## Calculated values for cadmium-doped crystals, density of states near the Fermi level and substitution energy

For 10 cadmium-doped crystals we calculated the density of states near the Fermi level and substitution energy with PBEsol, using VASP. The results are collected in the table below.

```
crystal	crystal structure	defect	DOS within 0.4 eV of the Fermi level (states/eV per atom)	substitution energy (eV)
LiGaAg2	Heusler	Cd-doped, cell of 32 atoms	0.3	0.2
LiHg3	P6_3/mmc	Cd-doped, +1.2% biaxial strain in the (0001) plane, cell of 24 atoms	0.3	1.0
In2AsN	R3m	Cd-doped, cell of 28 atoms	0.2	0.3
Zr3Nb2Ga3	P6_3/mcm	Cd-doped, cell of 32 atoms	0.7	1.9
SnP	rock salt	Cd-doped, cell of 32 atoms	0.3	0.2
MnCuO2	C2/m	Cd-doped, cell of 36 atoms	0.3	1.3
MnS	rock salt	Cd-doped, cell of 32 atoms	0.6	0.5
MgW	Cmmm	Cd-doped, −1% biaxial strain in the (010) plane, cell of 36 atoms	0.6	0.0
ScTaPd6	P4/mmm	Cd-doped, cell of 32 atoms	0.1	1.5
Ba2SrPt3Sb3	R32	Cd-doped, cell of 36 atoms	0.5	1.5
```

Of the crystals listed, Cd-doped Zr3Nb2Ga3 has the highest substitution energy (1.9 eV) and Cd-doped MgW has the lowest substitution energy (0.0 eV). Comparing the density of states near the Fermi level column with the substitution energy column, we find no clear pattern between the two.

Each defect is taken as neutral, and its energy is given for exchange of atoms with the pure elements.